## Computed density of states near the Fermi level, mean nearest-neighbour distance and maximum atomic spin moment of films that contain molybdenum

Below are the density of states near the Fermi level, mean nearest-neighbour distance and maximum atomic spin moment of 9 films that contain molybdenum. None of these numbers are measured. They come from PBE calculations done in VASP.

| crystal | crystal structure | film | DOS within 0.2 eV of the Fermi level (states/eV per atom) | mean nearest-neighbour distance (Å) | max. spin moment of an atom (μB) |
|---|---|---|---|---|---|
| Cs2Mo(001) | Pnma | 6.3 Å | 0.92 | 4.0175 | 3.9 |
| MnNi2Mo(001) | – | 11 Å, Mn at the surface | 1.17 | 2.5322 | 3.8 |
| CrMo2Sn6(0001) | – | 7 Å, Mo at the surface | 0.82 | 2.8255 | 3.4 |
| FeCoMo(001) | – | 12 Å, Mo at the surface | 1.14 | 2.4509 | 2.5 |
| FeMo2(001) | Fmmm | 6.4 Å | 1.05 | 2.5780 | 2.3 |
| FeReMo(001) | – | 13 Å, Re at the surface | 1.01 | 2.5640 | 2.3 |
| NiMoSi(110) | half-Heusler | 9.9 Å | 1.09 | 2.3784 | 0.9 |
| Co2MoB4(100) | Immm | 4.5 Å | 0.67 | 1.9118 | 0.7 |
| TiCoMo2Si2(110) | – | 8 Å, Ti at the surface | 0.79 | 2.3828 | 0.3 |

Cs2Mo(001) has the largest maximum atomic spin moment, at 3.9 μB, while TiCoMo2Si2(110) has the smallest, at 0.3 μB. If you compare mean nearest-neighbour distances and maximum atomic spin moments, the crystals with the larger mean nearest-neighbour distances mostly also have the larger maximum atomic spin moments. FeMo2(001) goes against this. Its mean nearest-neighbour distance is larger than that of MnNi2Mo(001) (2.5780 Å against 2.5322 Å), yet its maximum atomic spin moment is smaller (2.3 μB against 3.8 μB). The 3 crystals that contain cobalt have a mean maximum atomic spin moment of 1.2 μB, while the rest average 2.8 μB.